# Formation energy, band gap and volume per atom of crystals that contain scandium

Here we give the formation energy, band gap and volume per atom for 19 crystals that contain scandium. These are calculated values, obtained with PBE in SIESTA.

| crystal | formation energy (eV/atom) | band gap (eV) | volume per atom (Å³) |
|---|---|---|---|
| ScGeSbTe4 (Cmme) | -0.379 | 0.0 | 31.4 |
| Sc2Te2Se (P-6m2) | -1.225 | 0.0 | 31.2 |
| La3ScSi4Ge4 (C222) | -0.550 | 0.0 | 22.3 |
| Sc2Hf4FeSb2 (Amm2) | -0.403 | 0.0 | 21.1 |
| ScHf5FeSb2 (Amm2) | -0.404 | 0.0 | 21.0 |
| ScAl2GaS6 (R3) | -1.240 | 1.7 | 19.0 |
| ScNbGe2 (Amm2) | -0.398 | 0.0 | 18.3 |
| LaScF6 (P2/m) | -4.002 | 4.7 | 15.3 |
| MgSc2N2F2 (F-43m) | -2.396 | 2.1 | 13.6 |
| ScAuC2 (P4/nmm) | 0.281 | 0.0 | 13.5 |
| LuScF6 (P-3m1) | -4.178 | 5.8 | 13.3 |
| ScInO3 (Cm) | -2.586 | 2.1 | 13.1 |
| ScTaO4 (Cmc2_1) | -3.222 | 3.4 | 13.0 |
| Y2Sc3InN6 (Cm) | -1.651 | 0.5 | 12.9 |
| Sc2TiO5 (Cmc2_1) | -3.472 | 3.2 | 12.8 |
| Sc2SiO5 (Cmc2_1) | -3.146 | 3.9 | 11.7 |
| YSc2AlN4 (Pmmm) | -1.815 | 0.3 | 11.7 |
| LaScAl2O6 (R3) | -3.244 | 4.4 | 10.7 |
| ScZn2Al3O8 (R-3m) | -2.675 | 3.5 | 10.4 |

- The formation energy ranges from -4.178 eV/atom for LuScF6 to 0.281 eV/atom for ScAuC2.
- In this set, a larger band gap generally comes with a lower formation energy, although the relation is not strict.
- The rule does not hold for every pair. Although Sc2SiO5 has the larger band gap (3.9 eV, compared with 3.2 eV for Sc2TiO5), its formation energy of -3.146 eV/atom is higher than the -3.472 eV/atom of Sc2TiO5.